**Computed density and mean nearest-neighbour distance across crystals of space group C2/m**

The table lists the density and mean nearest-neighbour distance of 9 crystals of space group C2/m, calculated with rev-vdW-DF2 in VASP 6.6.1.

| crystal | density (g/cm³) | mean nearest-neighbour distance (Å) |
|---|---|---|
| ZrHfBr4Cl2 | 4.771 | 2.5955 |
| MnH4S2Cl2 | 2.182 | 1.7144 |
| AlI | 4.074 | 2.7740 |
| MnH4Cl2O2 | 2.361 | 1.3798 |
| ReMoS4 | 6.449 | 2.3956 |
| PdH12N6O4 | 2.210 | 1.1292 |
| Hg2TeSe | 9.321 | 2.9145 |
| TaMoSe4 | 7.738 | 2.5639 |
| MnNi2Cl6 | 3.485 | 2.4028 |

In this table, mean nearest-neighbour distance and density tend to rise together. Compare AlI and ReMoS4: the mean nearest-neighbour distance is 2.7740 Å for AlI and 2.3956 Å for ReMoS4, yet the density of AlI, 4.074 g/cm³, is lower than that of ReMoS4, 6.449 g/cm³.